# Results for crystals that contain lead: formation energy, Young's modulus, Debye temperature and longitudinal speed of sound

Computed values of the formation energy, Young's modulus, Debye temperature and longitudinal speed of sound are given for 9 crystals that contain lead. We used PET-OMAD-S within UPET 0.3.1.

| crystal | formation energy (eV/atom) | Young's modulus (GPa) | elastic Debye temperature (K) | longitudinal speed of sound (km/s) |
|---|---|---|---|---|
| SiPb3 (P-4m2) | 0.38 | 29.2 | 121 | 2.54 |
| Pb5Se3S2 (C2/m) | −0.53 | 60.9 | 188 | 3.15 |
| Sn2Pb2TeSe3 (P4/mmm) | −0.41 | 57.5 | 188 | 3.30 |
| Zn3PbTeSe2S (Pm) | −0.48 | 46.4 | 197 | 3.34 |
| CdPb3S4 (R-3m) | −0.54 | 62.3 | 206 | 3.50 |
| MgPb4Se2S3 (Cm) | −0.69 | 66.8 | 215 | 3.38 |
| Cd3PbSe4 (Pm-3m) | −0.45 | 72.6 | 222 | 3.67 |
| Pd4Ge2SnPb (Cc) | −0.47 | 101.5 | 243 | 3.98 |
| Si4GeSnPbC5 (Cm) | 0.49 | 199.0 | 511 | 6.56 |

In this set, the formation energy does not follow the longitudinal speed of sound in any clear way.